For 10 crystals of three elements, I give the band gaps below. These are calculated values, obtained with LDA as implemented in GPAW 26.7.0. All calculations start from structures relaxed with r2SCAN. The column for mean atomic mass is derived from each formula, not computed.

| crystal | structure | band gap (eV) | mean atomic mass (u) |
|---|---|---|---|
| RbCoF3 | P4/mmm | 0.0 | 40.28 |
| SiGeO4 | Pmmm | 3.1 | 27.45 |
| HfSiSe | P4/nmm | 0.0 | 95.18 |
| Mg5CdTe6 | P31m | 1.8 | 83.29 |
| Bi4S3O3 | P2/m | 0.4 | 98.01 |
| Cs3BiBr6 | Fm-3m | 3.2 | 108.71 |
| CaNiO2 | P4/mmm | 0.0 | 32.69 |
| NbSi3C4 | P3m1 | 0.0 | 28.15 |
| Be4Se3O | P-43m | 1.7 | 36.12 |
| Al3Ni2Ag | P2/m | 0.0 | 51.03 |

I find no clear link between the mean atomic mass and the band gap for these crystals.